## Degree of spin polarisation near the Fermi level, density of states near the Fermi level and net spin moment per atom of crystals of space group P2/m

Take 10 crystals of space group P2/m. Their degree of spin polarisation near the Fermi level, density of states near the Fermi level and net spin moment per atom were worked out with PBEsol in SIESTA 5.4.2, and that is what the table shows. Before any of this, the structures had been relaxed with a different method, PBE.

| crystal | degree of spin polarisation (%) | DOS within 0.2 eV of the Fermi level (states/eV per atom) | net moment per atom (μB) |
|---|---|---|---|
| Li2ScVO4 | 100.00 | 0.4 | 0.25 |
| Li2VInO4 | 100.00 | 0.4 | 0.25 |
| Li2VGaO4 | 100.00 | 0.3 | 0.25 |
| NaFe2S4 | 97.31 | 0.8 | 0.43 |
| CoNiCu2 | 65.73 | 1.1 | 0.51 |
| MnCu5 | 36.61 | 0.5 | 0.62 |
| NaCr2S4 | 97.18 | 0.7 | 0.72 |
| Mn2CoNi | 10.08 | 1.5 | 1.60 |
| FeCoNi | 61.73 | 0.8 | 1.65 |
| Fe2CoNi | 67.66 | 1.0 | 1.94 |

Looking across the table, a higher density of states near the Fermi level tends to come with a lower degree of spin polarisation near the Fermi level. An exception is Fe2CoNi: its density of states near the Fermi level is higher than that of MnCu5 (1.0 states/eV per atom against 0.5 states/eV per atom), yet its degree of spin polarisation near the Fermi level is higher (67.66 % against 36.61 %). Mn2CoNi comes out with the highest density of states near the Fermi level in the table, 1.5 states/eV per atom, while Li2VGaO4 has the lowest, 0.3 states/eV per atom.